Each row is one of 8 films that contain phosphorus. The columns hold the density of states near the Fermi level and work function. We calculated them in SIESTA with LDA. The structures used here come from an earlier relaxation with PBE.

| crystal | crystal structure | film | DOS within 0.2 eV of the Fermi level (states/eV per atom) | work function (eV) |
|---|---|---|---|---|
| CoReP(010) | Pnma | 7.6 Å | 0.948 | 5.19 |
| MnP(001) | Pnma | 8.8 Å | 0.743 | 5.03 |
| CoWP(010) | Pnma | 5.6 Å | 0.943 | 4.97 |
| MoP2(100) | C2/m | 3.7 Å | 0.647 | 4.73 |
| Mo2AsP(100) | Pmn2_1 | 5.0 Å | 0.562 | 4.67 |
| Ir2P(111) | antifluorite | 6.5 Å | 0.568 | 4.67 |
| Ta2AsP(010) | Imm2 | 5.1 Å | 0.788 | 4.59 |
| HfP(001) | rock salt | 15.7 Å | 0.405 | 3.98 |

In most cases a larger work function goes with a higher density of states near the Fermi level. MoP2(100) and Ta2AsP(010) break the pattern. MoP2(100) has the larger work function, at 4.73 eV against 4.59 eV. Its density of states near the Fermi level, 0.647 states/eV per atom, is lower than the 0.788 states/eV per atom of Ta2AsP(010). The highest density of states near the Fermi level belongs to CoReP(010) (0.948 states/eV per atom). The lowest density of states near the Fermi level belongs to HfP(001) (0.405 states/eV per atom).